This table lists the minimum optical phonon frequency, formation energy, maximum zone-centre phonon frequency without LO shift and band gap of 7 crystals of space group R-3m, which I calculated with PBEsol in Quantum ESPRESSO 7.5.

```
crystal	min. optical phonon at Γ (cm⁻¹)	formation energy (eV/atom)	max. phonon at Γ, no LO shift (cm⁻¹)	band gap (eV)
ZnCN2	178	-0.046	2084.43	1.987
LiN3	111	-0.228	2239.09	3.614
MgSiN2	281	-1.095	763.42	4.260
YSc2Al2N5	96	-1.628	703.02	0.342
CaHfN2	144	-1.766	618.57	0.470
Zr2CO	183	-1.914	640.36	0.000
SrZnO2	118	-2.044	759.37	2.376
```

On the whole, a higher maximum zone-centre phonon frequency without LO shift goes with a larger band gap in this table. Against this tendency, the band gap of ZnCN2 (1.987 eV) is smaller than that of MgSiN2 (4.260 eV), although ZnCN2 has a higher maximum zone-centre phonon frequency without LO shift (2084.43 cm⁻¹ against 763.42 cm⁻¹). Band gaps calculated with PBEsol are usually smaller than measured ones.